**Crystals that contain nitrogen: mean nearest-neighbour distance and formation energy**

Below are the mean nearest-neighbour distance and formation energy of 10 crystals that contain nitrogen. They were calculated with PBEsol. The program was VASP. The mean atomic mass is not a result of the calculations. It follows from the formula of each crystal.

| crystal | structure | mean nearest-neighbour distance (Å) | mean atomic mass (u) | formation energy (eV/atom) |
|---|---|---|---|---|
| SrMg2N2 | P4mm | 2.15 | 32.85 | -0.72 |
| Zr3N2 | R-3c | 2.25 | 60.34 | -1.61 |
| Sc5VN6 | P-3m1 | 2.19 | 29.98 | -1.94 |
| TaNbN2 | Pm | 2.07 | 75.47 | -1.37 |
| CrRuCN | P6_3mc | 1.99 | 44.77 | 0.06 |
| HfTiNbWN4 | P2/m | 2.16 | 69.89 | -1.31 |
| MgZn3C4N8 | C2 | 1.42 | 23.78 | -0.24 |
| Sc2AlInN4 | P4mm | 2.13 | 35.97 | -1.24 |
| Zr6HfTiN8 | P2/m | 2.24 | 55.36 | -1.95 |
| Na3Ga2In3N6 | P-6 | 2.03 | 45.49 | 0.14 |

Crystals with a larger mean nearest-neighbour distance mostly have a lower formation energy. SrMg2N2 and TaNbN2 go against this tendency. The mean nearest-neighbour distance of SrMg2N2 is larger, at 2.15 Å against 2.07 Å. Yet its formation energy is higher, at -0.72 eV/atom against -1.37 eV/atom.